# Results for crystals of space group P6_3/mmc: elastic constant C33, Debye temperature and bulk modulus

I ran PBE calculations in VASP for 12 crystals of space group P6_3/mmc, and the table gives the resulting elastic constant C33, Debye temperature and bulk modulus.

```json
[
  {"crystal": "NaMgAs", "C33 (GPa)": 14, "elastic Debye temperature (K)": 281.7, "bulk modulus (GPa)": 26.5},
  {"crystal": "ScN", "C33 (GPa)": 345, "elastic Debye temperature (K)": 614.3, "bulk modulus (GPa)": 160.8},
  {"crystal": "Si", "C33 (GPa)": 206, "elastic Debye temperature (K)": 626.7, "bulk modulus (GPa)": 89.0},
  {"crystal": "BaLiPdH3", "C33 (GPa)": 102, "elastic Debye temperature (K)": 254.5, "bulk modulus (GPa)": 38.9},
  {"crystal": "AlAuS2", "C33 (GPa)": 314, "elastic Debye temperature (K)": 280.7, "bulk modulus (GPa)": 78.1},
  {"crystal": "Na3As", "C33 (GPa)": 54, "elastic Debye temperature (K)": 269.1, "bulk modulus (GPa)": 22.7},
  {"crystal": "BaAgBi", "C33 (GPa)": 41, "elastic Debye temperature (K)": 172.4, "bulk modulus (GPa)": 33.4},
  {"crystal": "TiAs", "C33 (GPa)": 197, "elastic Debye temperature (K)": 446.6, "bulk modulus (GPa)": 118.7},
  {"crystal": "Nb2BP", "C33 (GPa)": 393, "elastic Debye temperature (K)": 621.9, "bulk modulus (GPa)": 207.9},
  {"crystal": "In2Cd2O5", "C33 (GPa)": 179, "elastic Debye temperature (K)": 273.3, "bulk modulus (GPa)": 116.5},
  {"crystal": "GaAuO2", "C33 (GPa)": 400, "elastic Debye temperature (K)": 337.0, "bulk modulus (GPa)": 151.6},
  {"crystal": "Li3Bi", "C33 (GPa)": 65, "elastic Debye temperature (K)": 255.3, "bulk modulus (GPa)": 25.5}
]
```

As a rule, though not without exceptions, a higher bulk modulus goes together with a higher Debye temperature in this table. Compare BaAgBi with Na3As. The bulk modulus is 33.4 GPa for BaAgBi and 22.7 GPa for Na3As, so it is higher for BaAgBi, yet the Debye temperature of BaAgBi, 172.4 K, is lower than the 269.1 K of Na3As. Likewise, GaAuO2 has a higher bulk modulus than Si (151.6 GPa compared with 89.0 GPa), while the Debye temperature of GaAuO2, 337.0 K, is lower than the 626.7 K found for Si. The Debye temperature ranges from 172.4 K for BaAgBi to 626.7 K for Si.